# Calculated density of states near the Fermi level and work function of films with (10-10) faces

Below are 10 films with (10-10) faces. For each one, VASP 6.6.1 calculations at the PBEsol level give the density of states near the Fermi level and work function shown.

\begin{tabular}{lrrrr}
\hline
crystal & crystal structure & film & DOS within 0.2 eV of the Fermi level (states/eV per atom) & work function (eV) \\
\hline
La2Sc(10-10) & – & 10 Å, Sc at the surface & 2.193 & 3.34 \\
Ag2F(10-10) & CdI2 type & 7.6 Å & 0.156 & 4.94 \\
Al3CoNi2(10-10) & P-3m1 & 3.5 Å & 0.592 & 4.26 \\
La(10-10) & hcp & 6.3 Å & 2.046 & 3.07 \\
ZrTa2N3(10-10) & – & 8 Å, Zr at the surface & 0.402 & 3.60 \\
LuY(10-10) & R-3m & 5.0 Å & 2.566 & 3.24 \\
In(10-10) & P6\_3/mmc & 11.4 Å & 0.500 & 3.94 \\
TaCu2Sn(10-10) & – & 7 Å, Ta at the surface & 1.107 & 4.76 \\
AuSn(10-10) & – & 8 Å, Sn at the surface & 0.487 & 4.25 \\
Li7La3In2Bi6(10-10) & – & 12 Å, In at the surface & 0.356 & 4.56 \\
\hline
\end{tabular}

The density of states near the Fermi level ranges from 0.156 states/eV per atom for Ag2F(10-10) up to 2.566 states/eV per atom for LuY(10-10). The density of states near the Fermi level and the work function mostly move in opposite directions: where the density of states near the Fermi level is higher, the work function is usually smaller. Compare TaCu2Sn(10-10) and ZrTa2N3(10-10): the density of states near the Fermi level is 1.107 states/eV per atom for TaCu2Sn(10-10) and 0.402 states/eV per atom for ZrTa2N3(10-10), while the work function is 4.76 eV and 3.60 eV. So TaCu2Sn(10-10) has the higher density of states near the Fermi level but a larger work function.